**Calculated surface energy and band gap of films with (11-20) faces**

For each of 14 films with (11-20) faces, the table records the surface energy and band gap as calculated with PBE in GPAW.

| crystal | crystal structure | film | surface energy (J/m²) | band gap (eV) |
|---|---|---|---|---|
| MgIn2N2(11-20) | R-3m | 10.0 Å | 1.1 | 0.0 |
| NbVN2(11-20) | P3m1 | 7.8 Å | 1.3 | 0.0 |
| AlInP2(11-20) | R3m | 10.1 Å | 0.7 | 1.2 |
| Cs2GaAgCl6(11-20) | P-3m1 | 14.8 Å | 0.1 | 2.2 |
| Cs2PdC2(11-20) | P-3m1 | 11.5 Å | 0.2 | 1.0 |
| Zn2CdSe3(11-20) | P3m1 | 6.2 Å | 0.3 | 1.7 |
| TaAlSiC(11-20) | R3m | 4.6 Å | 1.9 | 0.0 |
| LiMnS2(11-20) | R-3m | 3.5 Å | 0.3 | 0.0 |
| GeSiC2(11-20) | R3m | 7.9 Å | 1.8 | 0.0 |
| TaNb2P3(11-20) | P-6m2 | 8.3 Å | 2.4 | 0.0 |
| AlGa2AsP2(11-20) | P3m1 | 7.8 Å | 0.7 | 1.3 |
| Li3P(11-20) | P6_3/mmc | 8.5 Å | 0.7 | 0.9 |
| AlGa3SbAs3(11-20) | P3m1 | 4.1 Å | 0.4 | 1.7 |
| TiSiC2(11-20) | P3m1 | 6.4 Å | 1.9 | 0.8 |

There is a general tendency for the band gap to be smaller in crystals with a higher surface energy. One exception is AlInP2(11-20): its surface energy of 0.7 J/m² is higher than the 0.3 J/m² of LiMnS2(11-20), but its band gap, 1.2 eV, is larger than that of LiMnS2(11-20), 0.0 eV. A further exception is found in TiSiC2(11-20) and MgIn2N2(11-20). Although the surface energy of TiSiC2(11-20) is higher, at 1.9 J/m² compared with 1.1 J/m², its band gap (0.8 eV) is larger than that of MgIn2N2(11-20) (0.0 eV). Averaged over the 3 crystals that contain silicon, the surface energy is 1.9 J/m². The remaining crystals average 0.7 J/m².